## Crystals of space group P3m1 that contain oxygen: calculated lattice parameter a, density and maximum atomic spin moment

Calculations were carried out with the unnamed plane-wave code at the PBE level for 12 crystals of space group P3m1 that contain oxygen. The lattice parameter a, density and maximum atomic spin moment obtained are listed below. Slightly too large volumes, and hence slightly too low densities, are usually obtained with PBE.

```
crystal,a (Å),density (g/cm³),max. spin moment of an atom (μB)
LaGd3O6,3.7950,7.82,6.8
GdScO3,3.5807,6.41,6.8
Gd3Sc4InO12,3.5464,6.30,6.7
FeCuTeO,3.5283,6.32,3.2
GdSc4In3O12,3.4487,5.91,6.7
FeCuSO,3.4246,4.73,3.3
MgCd2CoO4,3.4124,5.39,2.4
CdCo3O4,3.2996,5.68,2.4
MgZn4CoO6,3.2753,4.98,2.4
MgZn4CuO6,3.2752,5.05,0.3
GaCuO2,3.2411,5.48,0.1
MgCu5O6,3.1999,5.16,0.4
```

A tendency is observed for the maximum atomic spin moment to be larger where the lattice parameter a is larger. A departure from this tendency is seen for FeCuTeO and GdSc4In3O12. Although the lattice parameter a of FeCuTeO (3.5283 Å) is larger than that of GdSc4In3O12 (3.4487 Å), its maximum atomic spin moment is smaller, at 3.2 μB against 6.7 μB. The mean maximum atomic spin moment is 6.8 μB for the 4 crystals that contain gadolinium and 1.8 μB for those that do not.